Computed change in volume per atom, maximum gap near the Fermi level and distance to the site's neighbours for point defects in crystals that contain nitrogen

The following table presents calculated values of the change in volume per atom, maximum gap near the Fermi level and distance to the site's neighbours for 15 point defects in crystals that contain nitrogen. The calculations were performed in VASP with PBEsol.

| crystal | crystal structure | defect | change in volume (%) | max. gap near the Fermi level (eV) | mean distance to neighbours (Å) |
|---|---|---|---|---|---|
| Al2PN | Cm | C-doped, cell of 36 atoms | −2.6 | 1.966 | 2.04 |
| MgTiIn2N4 | P-6m2 | Ge-doped, cell of 32 atoms | −2.3 | 0.389 | 1.90 |
| Y2ScInN4 | R3m | Al-doped, cell of 32 atoms | −1.9 | 0.679 | 2.22 |
| Al5InN6 | P3m1 | Mg-doped, cell of 48 atoms | −1.2 | 1.877 | 2.02 |
| P3N5 | Imm2 | C-doped, cell of 32 atoms | 0.2 | 1.796 | 1.68 |
| Zn6WTeN8 | Pm | 6.25% C | 0.5 | 0.834 | 2.02 |
| Ga2InN3 | I-4m2 | Ge-doped, +2% biaxial strain in the (001) plane, cell of 30 atoms | 0.6 | 0.534 | 1.91 |
| AlGa7N8 | Cm | 6.25% C | 0.7 | 1.766 | 1.96 |
| SiGe2Sn3N8 | Pm | In-doped, cell of 28 atoms | 1.0 | 0.971 | 2.09 |
| Al2GaIn3N6 | Cm | Mg-doped, cell of 36 atoms | 1.2 | 0.941 | 2.10 |
| ScAl2N3 | Cm | 8.33% C | 1.2 | 2.385 | 2.03 |
| Al5Ga3N8 | P3m1 | 12.5% C | 2.1 | 1.352 | 2.01 |
| AlGa2N3 | Immm | 16.7% C | 2.2 | 0.274 | 2.10 |
| Al2B3N5 | Cm | 16.7% Si | 4.7 | 2.314 | 1.77 |
| Al5GaN6 | P31m | Si-doped, cell of 36 atoms | 4.8 | 1.381 | 2.26 |

For the crystals considered here, the maximum gap near the Fermi level and the distance to the site's neighbours vary largely independently of each other. The largest maximum gap near the Fermi level in the table belongs to ScAl2N3 with 8.33% C, at 2.385 eV, while the smallest is that of AlGa2N3 with 16.7% C, at 0.274 eV.